## Calculated net spin moment per atom and volume per atom of crystals of space group I-43m that contain oxygen

Calculated net spin moment per atom and volume per atom are given for 10 crystals of space group I-43m that contain oxygen, using PBE+U as implemented in VASP. Unlike the other columns, the mean atomic mass comes from the formula alone.

```
crystal      net moment per atom (μB)  mean atomic mass (u)  volume per atom (Å³)
VAg3O3                            0.0                  60.4                  21.1
Co4B6O13                          0.0                  22.1                   9.3
Sc4Ni3O6F6                        0.1                  29.8                  14.0
Ba4V7O16                          0.4                  43.0                  20.2
Sr4TiCr6O16                       0.6                  35.8                  18.9
Mg3Cr4O6F6                        0.6                  25.8                  14.0
Cr6Cd4O13                         0.8                  42.2                  16.4
Mn3Al4O6F6                        0.8                  25.4                  15.6
Rb3GdO3                           1.0                  66.0                  26.8
Mg4Mn6O13                         1.0                  27.6                  14.4
```

Where the volume per atom is larger, the mean atomic mass is usually higher too. Compared with Sc4Ni3O6F6, Mn3Al4O6F6 has a larger volume per atom (15.6 Å³ versus 14.0 Å³) and yet a lower mean atomic mass (25.4 u versus 29.8 u). Volumes per atom range from 9.3 Å³ for Co4B6O13 to 26.8 Å³ for Rb3GdO3.